For 10 crystals of space group I4/mmm, we calculated density, maximum zone-centre phonon frequency without LO shift, band gap and volume per atom with BEEF-vdW as implemented in VASP 6.6.1, and the results are collected below.

| crystal | density (g/cm³) | max. phonon at Γ, no LO shift (cm⁻¹) | band gap (eV) | volume per atom (Å³) |
|---|---|---|---|---|
| TaAl3 | 6.83 | 352.2 | 0.0 | 15.908 |
| As2SeO2 | 5.77 | 421.0 | 0.0 | 15.024 |
| Ti3Co4 | 6.79 | 279.8 | 0.0 | 13.252 |
| CuPt2 | 17.03 | 208.3 | 0.0 | 14.750 |
| P2SeO2 | 4.37 | 447.9 | 0.0 | 13.146 |
| Sb2SeO2 | 6.65 | 396.5 | 0.2 | 17.702 |
| Bi2SeO2 | 9.00 | 409.9 | 0.4 | 19.526 |
| Sr2PbO4 | 6.20 | 582.2 | 1.2 | 17.071 |
| Sr2SiO4 | 5.08 | 582.6 | 4.2 | 12.473 |
| Ca2SiO4 | 3.72 | 683.1 | 4.5 | 10.986 |

The maximum zone-centre phonon frequency without LO shift runs from 208.3 cm⁻¹ for CuPt2 up to 683.1 cm⁻¹ for Ca2SiO4. As a rule, crystals with a higher density here have a lower maximum zone-centre phonon frequency without LO shift, though not every pair follows it. The tendency does not hold for Bi2SeO2 compared with Ti3Co4. Although the density of Bi2SeO2 is higher, at 9.00 g/cm³ against 6.79 g/cm³, its maximum zone-centre phonon frequency without LO shift of 409.9 cm⁻¹ is higher than the 279.8 cm⁻¹ of Ti3Co4. Look at P2SeO2 447.9 cm⁻¹, As2SeO2 421.0 cm⁻¹, Sb2SeO2 396.5 cm⁻¹, Bi2SeO2 409.9 cm⁻¹: a single element moves down its group, yet the maximum zone-centre phonon frequency without LO shift follows no steady trend. Among the crystals that contain oxygen, 7 in number, the mean maximum zone-centre phonon frequency without LO shift is 503.3 cm⁻¹. For the other crystals it is 280.1 cm⁻¹.